Surface energy, electron affinity, mean nearest-neighbour distance and minimum direct gap of films that contain selenium

For 16 films that contain selenium, we calculated the surface energy, electron affinity, mean nearest-neighbour distance and minimum direct gap. The calculations used LDA and were carried out in VASP.

```
crystal          crystal structure    film  surface energy (J/m²)  electron affinity (eV)  mean nearest-neighbour distance (Å)  minimum direct gap (eV)
Mg4Se3S(11-20)                 R3m   8.2 Å                    0.6                   3.664                                2.450                     2.84
Mg2SeS(11-20)                  R3m   6.1 Å                    0.7                   3.454                                2.402                     2.72
Zn4SeS3(11-20)                P3m1   9.5 Å                    0.5                   3.757                                2.273                     2.33
MgSe(001)                rock salt   8.2 Å                    0.5                   3.760                                2.646                     2.27
Zn2TeSe(11-20)                P3m1   8.2 Å                    0.4                   3.748                                2.421                     1.93
Zn4CdSe5(100)                I-4m2   6.0 Å                    0.5                   4.091                                2.402                     1.60
CdHgTeSe(11-20)               P3m1   6.6 Å                    0.3                   4.422                                2.620                     1.25
LiBSe2(11-20)                 P3m1   8.8 Å                   -0.2                   3.404                                2.085                     1.24
Pb2SeS(11-20)                  R3m   6.3 Å                    0.6                   4.281                                2.676                     0.90
GaCuSe2(110)                 I-42d   5.9 Å                    0.5                   4.981                                2.337                     0.88
Ge2Sb2Se5(010)                  Cm   5.6 Å                    0.2                   3.865                                2.538                     0.85
Hg2TeSe(11-20)                P3m1   8.9 Å                    0.2                   4.643                                2.631                     0.73
GaTlSe2(100)                I4/mcm  11.7 Å                    0.3                   5.191                                2.602                     0.49
SnSeS(110)                  I4_1md  10.6 Å                    0.4                   5.503                                2.560                     0.46
TaSeN(010)                  P2_1/c   5.7 Å                    1.1                   5.803                                2.134                     0.41
LiSbSe2(010)                    Cm   8.4 Å                    0.3                   4.837                                2.569                     0.16
```

In most cases, the crystals with the larger electron affinity show the smaller minimum direct gap. Compare Zn4SeS3(11-20) with LiBSe2(11-20). The electron affinity is 3.757 eV for Zn4SeS3(11-20) and 3.404 eV for LiBSe2(11-20). The minimum direct gap is 2.33 eV for Zn4SeS3(11-20) and 1.24 eV for LiBSe2(11-20). So Zn4SeS3(11-20) has the larger electron affinity but the larger minimum direct gap. One more pair runs against the pattern, CdHgTeSe(11-20) and Ge2Sb2Se5(010). Of the two, CdHgTeSe(11-20) has the larger electron affinity, 4.422 eV against 3.865 eV. Its minimum direct gap is still larger, at 1.25 eV compared with 0.85 eV for Ge2Sb2Se5(010). The mean minimum direct gap comes to 2.61 eV for the 3 crystals that contain magnesium. It comes to 1.02 eV for all the others.